Calculated bulk moduli of crystals of two elements

This table holds calculated bulk moduli for 13 crystals of two elements. The method is PBEsol+D3(BJ), the unnamed program. The formula alone fixes the mean atomic mass, so it is not a result of the calculations.

```
crystal              mean atomic mass (u)  bulk modulus (GPa)
AlB2 (AlB2 type)                       16                 194
Na2S (antifluorite)                    26                  34
TiAl3 (I4/mmm)                         32                 121
ZnF2 (rutile)                          34                 113
Al12W (Im-3)                           39                 106
Be5Au (F-43m)                          40                 157
BaS3 (P-42_1m)                         58                  47
CuZn (CsCl type)                       64                 156
K2Te (antifluorite)                    69                  17
HgF2 (fluorite)                        80                 106
Ti5Te4 (I4/m)                          83                  92
NiSb (NiAs type)                       90                 141
CoSb (NiAs type)                       90                 167
```

Sorting by bulk modulus leaves the mean atomic mass without any clear pattern.